Below are the gap between filled and empty levels and maximum atomic spin moment of 11 point defects in crystals that contain silicon. None of these values is measured: each was calculated with mBJ, using VASP. Before these calculations, all structures were relaxed using r2SCAN.

| crystal | crystal structure | defect | gap between filled and empty levels (eV) | max. spin moment of an atom (μB) |
|---|---|---|---|---|
| SiGe2SnO8 | P2 | Ge vacancy (site 2 of 2), cell of 23 atoms | 0.94 | 0.786 |
| Si2GeN4 | P2_1/m | Ge vacancy, cell of 27 atoms | 1.85 | 0.617 |
| SiGe5N8 | I-4 | Ge vacancy (site 1 of 2), cell of 27 atoms | 2.03 | 0.598 |
| LaScSi2O7 | C2 | 7.14% N | 3.72 | 0.592 |
| NaSi2N3 | Cmc2_1 | 16.7% Cd | 0.49 | 0.354 |
| Si3N4 | Fd-3m | 3.12% C | 0.00 | 0.336 |
| Si3Ge3N8 | Imm2 | B-doped, cell of 28 atoms | 0.00 | 0.250 |
| Si2Ge3SnN8 | Pm | Al-doped, cell of 28 atoms | 0.00 | 0.226 |
| SiC | P6_3mc | Na-doped, cell of 32 atoms | 0.00 | 0.168 |
| Hf2SiGeO8 | I-4 | In-doped, cell of 24 atoms | 0.00 | 0.165 |
| Ge2SiN4 | spinel | Ga-doped, cell of 28 atoms | 0.00 | 0.124 |

As the maximum atomic spin moment becomes larger, the gap between filled and empty levels mostly becomes larger too, with some exceptions. The trend does not hold everywhere. Compare the Ge vacancy in SiGe2SnO8 and LaScSi2O7 with 7.14% N, with a maximum atomic spin moment of 0.786 μB and 0.592 μB respectively. Although the Ge vacancy in SiGe2SnO8 has the larger maximum atomic spin moment, its gap between filled and empty levels of 0.94 eV is smaller than the 3.72 eV found for LaScSi2O7 with 7.14% N.

The Ge vacancy in SiGe5N8 and LaScSi2O7 with 7.14% N have nearly the same maximum atomic spin moment (0.598 μB and 0.592 μB), but clearly different values of gap between filled and empty levels: 2.03 eV and 3.72 eV. The maximum atomic spin moment ranges from 0.124 μB for Ga-doped Ge2SiN4 to 0.786 μB for the Ge vacancy in SiGe2SnO8.